# Band gaps calculated for crystals that contain indium

The table summarizes the band gaps computed for 13 crystals that contain indium, using the revPBE+D3(BJ) method as implemented in GPAW. The crystal structures had been relaxed beforehand with PBE+D3(BJ). The values of the mean atomic mass are derived from the composition alone and are not results of the calculations.

```
crystal,structure,mean atomic mass (u),band gap (eV)
Ga2In2SeS3,P3m1,68.0,0.944
AlInS3,Cm,47.6,1.202
AlInTe3,Cm,104.9,0.000
GaIn3Se3S,P3m1,85.4,0.545
InS,R3m,73.4,0.813
In2SeS,P3m1,85.2,0.583
In3B5Sb8,P3m1,85.8,0.000
GaInS2,R3m,62.2,1.006
InAgH4O4,P2/m,29.1,0.517
In2BiSb,P4mm,140.1,0.000
In3Sb3Te5Se4,Cm,110.9,0.000
InSbTe3,R3m,123.9,0.000
InS,P6_3/mmc,73.4,0.855
```

For the 7 crystals that contain sulfur, the band gap averages 0.850 eV, against 0.086 eV for all other entries. In most cases, the mean atomic mass is lower where the band gap is larger. An exception is provided by InS (P6_3/mmc) and InAgH4O4: InS (P6_3/mmc) has the larger band gap (0.855 eV against 0.517 eV), yet its mean atomic mass is higher (73.4 u against 29.1 u).